**Mean nearest-neighbour distance, maximum zone-centre phonon frequency without LO shift and minimum optical phonon frequency of crystals of space group Amm2**

The table lists the mean nearest-neighbour distance, maximum zone-centre phonon frequency without LO shift and minimum optical phonon frequency of 15 crystals of space group Amm2. All values were calculated with MACE-MPA-0 in MACE 0.3.16.

| crystal | mean nearest-neighbour distance (Å) | max. phonon at Γ, no LO shift (cm⁻¹) | min. optical phonon at Γ (cm⁻¹) |
|---|---|---|---|
| CaZn3Te4 | 2.73 | 215 | 15.2 |
| Ba2SiGe | 3.01 | 223 | 65.6 |
| Ti3Al2Ni2Cu3 | 2.61 | 348 | 99.8 |
| Li4Co3MoP4 | 2.37 | 405 | 90.2 |
| Hf2Ta3N5 | 2.24 | 482 | 63.8 |
| ZrGeO3 | 1.98 | 582 | -257.5 |
| Ti2SnPbO6 | 1.96 | 620 | 11.7 |
| ZrHf2TaO8 | 2.04 | 652 | -86.7 |
| Ba2NbBiO6 | 2.17 | 705 | 20.3 |
| BaHf2PbO6 | 2.18 | 715 | -28.2 |
| Fe3CoNi2B6 | 1.96 | 717 | 145.4 |
| KYHf2O6 | 2.15 | 776 | -51.2 |
| MoTeSeO9 | 1.87 | 810 | -344.9 |
| KNaTa2O6 | 2.15 | 857 | -26.6 |
| GaInB2N4 | 1.74 | 894 | 117.5 |

No crystal in the table has a maximum zone-centre phonon frequency without LO shift above that of GaInB2N4, which is 894 cm⁻¹. None has a maximum zone-centre phonon frequency without LO shift below that of CaZn3Te4, which is 215 cm⁻¹. Where the mean nearest-neighbour distance is larger, the maximum zone-centre phonon frequency without LO shift is usually lower.

BaHf2PbO6 and ZrGeO3 form an exception. BaHf2PbO6 has the larger mean nearest-neighbour distance of the two, with 2.18 Å against 1.98 Å. Its maximum zone-centre phonon frequency without LO shift, however, is higher, with 715 cm⁻¹ against 582 cm⁻¹. The mean maximum zone-centre phonon frequency without LO shift is 715 cm⁻¹ for the 8 crystals that contain oxygen. It is 469 cm⁻¹ for all other crystals. The table lists imaginary phonon frequencies as negative numbers. Any negative entry therefore signals an imaginary mode. Such a mode tells us that the structure is not stable in this form.